Using AM05 in SIESTA, we calculated the volume per atom and density of 16 crystals that contain tellurium, and the results are collected in the table below. Mean atomic masses come straight from the formulae rather than from the calculations.

| crystal | structure | volume per atom (Å³) | mean atomic mass (u) | density (g/cm³) |
|---|---|---|---|---|
| Be2TeS | P-4m2 | 17.831 | 44.4 | 4.1 |
| Hg3Pb3TeSe2S3 | P31m | 31.848 | 133.8 | 7.0 |
| Cd2SnTeS2 | Imm2 | 23.729 | 89.2 | 6.2 |
| Hg3Te2Se | P-3m1 | 25.142 | 156.0 | 10.3 |
| Cd3PbTe4 | Amm2 | 38.014 | 131.9 | 5.8 |
| HgCdTe2 | Pmc2_1 | 35.105 | 142.1 | 6.7 |
| TaPt2SnTe8 | P2/m | 27.598 | 142.6 | 8.6 |
| NaBiTe2 | I4_1/amd | 32.371 | 121.8 | 6.2 |
| InCuTeS | I2_12_12_1 | 25.691 | 84.5 | 5.5 |
| MgZnTe2 | R3m | 31.541 | 86.2 | 4.5 |
| Mg2GaAgTe4 | I-42m | 32.187 | 92.1 | 4.8 |
| LaTe | rock salt | 32.895 | 133.3 | 6.7 |
| Zn3CdTe4 | Amm2 | 29.589 | 102.4 | 5.7 |
| Rb2NiTe2 | Immm | 33.550 | 97.0 | 4.8 |
| Cd2TeS | P-4m2 | 29.186 | 96.1 | 5.5 |
| Mg3Te2Se | P-3m1 | 24.432 | 67.8 | 4.6 |

The density spans the range from 4.1 g/cm³ for Be2TeS to 10.3 g/cm³ for Hg3Te2Se. As a loose trend, the density is higher in those crystals whose mean atomic mass is higher. The comparison of Rb2NiTe2 with Cd2SnTeS2 goes against the trend. With 97.0 u to 89.2 u, Rb2NiTe2 has the higher mean atomic mass, but with 4.8 g/cm³ to 6.2 g/cm³, its density is the lower of the two. The volume per atom explains why Rb2NiTe2 falls behind Cd2SnTeS2 on density despite its heavier atoms. At 33.550 Å³ against 23.729 Å³, the extra room more than offsets the extra mass. Another pair that goes against the trend is Mg2GaAgTe4 and InCuTeS. Although Mg2GaAgTe4 has a higher mean atomic mass (92.1 u, against 84.5 u for InCuTeS), its density is lower: 4.8 g/cm³ as opposed to 5.5 g/cm³. Heavier atoms do not guarantee a denser crystal. Mg2GaAgTe4 has them, yet its volume per atom, 32.187 Å³, is enough larger than that of InCuTeS, 25.691 Å³, to leave it the less dense of the two. Those 3 crystals that contain mercury come out at 8.0 g/cm³ for the mean density, and the remaining crystals at 5.6 g/cm³.